## Minimum direct gaps across crystals of two elements

For 19 crystals of two elements, minimum direct gaps were calculated with PBEsol+SOC in GPAW and are tabulated below. All crystal structures had been relaxed with PBE prior to these calculations. Mean atomic masses are taken from the formulas rather than computed.

```
crystal    structure  mean atomic mass (u)  minimum direct gap (eV)
SiC      zinc blende                  20.0                    4.429
AlN         wurtzite                  20.5                    3.980
NaBr       rock salt                  51.4                    3.767
SiC           P6_3mc                  20.0                    3.230
AlP         wurtzite                  29.0                    2.240
GaN         wurtzite                  41.9                    1.761
BaTe       rock salt                 132.5                    1.600
GaN      zinc blende                  41.9                    1.600
SO3             R-3c                  20.0                    1.584
GaP      zinc blende                  50.3                    1.549
AlAs        wurtzite                  51.0                    1.522
Si5Ge           P3m1                  35.5                    1.259
TeO3            R-3c                  43.9                    1.155
GaP             R-3m                  50.3                    1.032
ZnSe        wurtzite                  72.2                    0.940
SnC           P6_3mc                  65.4                    0.665
AlSb        wurtzite                  74.4                    0.660
SnC      zinc blende                  65.4                    0.575
WO3             R-3c                  58.0                    0.356
```

A higher mean atomic mass tends to go with a smaller minimum direct gap. NaBr and Si5Ge run against this trend. The mean atomic mass of NaBr is higher (51.4 u against 35.5 u), but its minimum direct gap is larger (3.767 eV against 1.259 eV). The mean minimum direct gap is 2.973 eV for the 3 crystals that contain silicon and 1.562 eV for all others. For NaBr and AlAs, the mean atomic masses are close (51.4 u, 51.0 u), the minimum direct gaps distinctly apart (3.767 eV, 1.522 eV). The minimum direct gap drops monotonically down the group (AlN 3.980 eV, AlP 2.240 eV, AlAs 1.522 eV, AlSb 0.660 eV).